Logged here are 6 crystals of space group I-42m with their lattice parameter c, elastic constant C13 and estimated Vickers hardness, computed at the r2SCAN level using VASP.

| crystal | c (Å) | C13 (GPa) | estimated Vickers hardness (GPa) |
|---|---|---|---|
| Ga4AsP3 | 11.00 | 58.58 | 8 |
| Al4AsP3 | 11.04 | 64.53 | 8 |
| In4AsP3 | 11.91 | 51.17 | 5 |
| Si7C | 10.24 | 75.25 | 13 |
| Si7Sn | 11.14 | 57.08 | 9 |
| Si7Ge | 10.93 | 60.02 | 10 |

Taken across the table, the crystals with the higher elastic constant C13 mostly show the smaller lattice parameter c. Compare Al4AsP3 and Ga4AsP3. Although Al4AsP3 has the higher elastic constant C13 (64.53 GPa, with 58.58 GPa for Ga4AsP3), its lattice parameter c is larger, at 11.04 Å against 11.00 Å. The elastic constant C13 drops steadily down the group in Al4AsP3 64.53 GPa, Ga4AsP3 58.58 GPa, In4AsP3 51.17 GPa, the rest of the formula staying the same.